For 9 crystals of four elements we computed the band gaps at the PBE+D3 level in GPAW 26.7.0. The results are given in the following table. We took structures that had already been relaxed with PBEsol. The mean atomic mass is not a calculated result. It follows directly from the formula.

| crystal | structure | band gap (eV) | mean atomic mass (u) |
|---|---|---|---|
| Al5GaP3N3 | Cm | 0.4 | 28 |
| Al2GaInO6 | R3 | 3.1 | 33 |
| AlGa2InO6 | R3 | 2.7 | 38 |
| Al4SbAsP2 | Cm | 0.8 | 46 |
| Al2Ga2As3P | Cm | 1.1 | 56 |
| AlGaIn6P8 | Pm | 0.8 | 65 |
| In2AgAuO4 | P-6m2 | 0.0 | 75 |
| Mg2ZnHgSe4 | P4mm | 0.0 | 79 |
| Tl4TeC2S | R3m | 0.0 | 125 |

Among the 6 crystals that contain aluminium, the mean band gap comes to 1.5 eV. The other crystals reach a mean of 0.0 eV. Crystals with a higher mean atomic mass tend to have a smaller band gap, though not in every case. For Al2Ga2As3P against Al5GaP3N3 it works the other way: the higher mean atomic mass belongs to Al2Ga2As3P (56 u against 28 u), but the band gap of Al2Ga2As3P is larger (1.1 eV against 0.4 eV). The band gaps from PBE+D3 are generally on the small side compared with measurements. Whether all of these crystals can be made is not something these calculations show, and a few exist only on paper.